Net spin moments per atom across crystals of space group Pmn2_1

For 12 crystals of space group Pmn2_1, we calculated the net spin moments per atom. The calculations used r2SCAN and were carried out in the unnamed code. A separate method, PBEsol, was used to relax the structures first. The calculations did not produce the mean atomic mass. It follows from the formula of each crystal.

```
crystal     net moment per atom (μB)  mean atomic mass (u)
Mn2PtRuP2                      1.075                    78
TiCrO4                         0.333                    27
MnCo2WP2                       0.748                    70
TaCrO4                         0.500                    49
TaVO4                          0.333                    49
Mn2PtRuAs2                     1.158                    93
MnFeP2                         0.422                    43
MnCoSeC                        0.501                    51
Mn2PtRuSb2                     1.267                   108
VCrO4                          0.500                    28
NbMnGa2                        0.597                    72
MnCo2MoP2                      0.776                    55
```

Moving one element down its group yields the series Mn2PtRuP2 1.075 μB, Mn2PtRuAs2 1.158 μB, Mn2PtRuSb2 1.267 μB. The net spin moment per atom goes up every time. Crystals with a larger net spin moment per atom tend to have a higher mean atomic mass as well. VCrO4 and TaVO4 break the pattern. The net spin moment per atom of VCrO4, 0.500 μB, is larger than the 0.333 μB of TaVO4. Even so, its mean atomic mass is lower: 28 u against 49 u. Split the table in two. The 3 crystals that contain ruthenium average 1.167 μB in net spin moment per atom, and the remaining ones average 0.523 μB.